In this example we computed the transverse speed of sound, Young's modulus, volume per atom and bulk modulus of 7 crystals of 5 elements. Every calculation used PET-OMat-S and was run in UPET.

```
crystal              transverse speed of sound (km/s)  Young's modulus (GPa)  volume per atom (Å³)  bulk modulus (GPa)
Zn2CdHgTe2Se2 (Pm)                              1.734                     47                 29.89                  42
Cd2Hg2TeSeS2 (Amm2)                             1.493                     38                 29.92                  43
Al5Ga6InSb9As3 (Cm)                             2.468                     72                 28.88                  48
Si4Ge4SnPbC2 (Cm)                               2.724                     99                 20.03                  76
LaEuVPO8 (I-4m2)                                2.689                     92                 14.60                  96
Zn3SiGe2C3S3 (P31m)                             3.960                    177                 15.13                 110
Al3Ga2In3PN7 (Cm)                               3.527                    166                 13.86                 131
```

Of all the crystals, Al3Ga2In3PN7 had the highest bulk modulus (131 GPa), while Zn2CdHgTe2Se2 had the lowest (42 GPa). When we sorted the crystals by volume per atom, the bulk modulus mostly went the other way: where the volume per atom was larger, the bulk modulus was usually lower. Not all crystals followed this. Compared with Zn2CdHgTe2Se2, Cd2Hg2TeSeS2 had a larger volume per atom, 29.92 Å³ against 29.89 Å³, and still a higher bulk modulus, 43 GPa against 42 GPa.